### Calculated maximum shift of a host atom and defect formation energy for silicon vacancies

Using the unnamed code with PBE, we calculated the maximum shift of a host atom and defect formation energy of 11 silicon vacancies. The table summarises these values.

| crystal | crystal structure | defect | max. shift of a host atom (Å) | defect formation energy (eV) |
|---|---|---|---|---|
| BaSi2 | CdI2 type | Si vacancy, cell of 53 atoms | 0.31 | 0.8 |
| CoSi2 | fluorite | Si vacancy, cell of 23 atoms | 0.01 | 1.7 |
| Cs3La3Si2I4 | Cc | Si vacancy (site 1 of 2), cell of 23 atoms | 0.55 | 2.1 |
| Si8Ge3Sn | Cm | Si vacancy (site 4 of 8), cell of 23 atoms | 0.27 | 2.5 |
| SiGe3 | Cm | Si vacancy (site 3 of 3), cell of 35 atoms | 0.30 | 2.6 |
| HfPdSi | Pnma | Si vacancy, cell of 23 atoms | 0.13 | 3.2 |
| Si | Cmcm | Si vacancy (site 3 of 3), cell of 35 atoms | 0.49 | 3.4 |
| Si7Sn | Pmm2 | Si vacancy (site 3 of 5), cell of 31 atoms | 0.11 | 3.6 |
| TiSiC2 | R3m | Si vacancy (site 2 of 4), cell of 47 atoms | 1.71 | 5.5 |
| VSiC2 | P3m1 | Si vacancy (site 1 of 2), cell of 31 atoms | 0.26 | 5.8 |
| SiC | R3m | Si vacancy (site 3 of 5), cell of 39 atoms | 0.31 | 6.3 |

Knowing the defect formation energy of a crystal here tells us little about its maximum shift of a host atom. The mean defect formation energy is 5.9 eV among the 3 crystals that contain carbon and 2.5 eV among the rest. The highest defect formation energy in the table belongs to the Si vacancy in SiC (6.3 eV). The lowest defect formation energy belongs to the Si vacancy in BaSi2 (0.8 eV).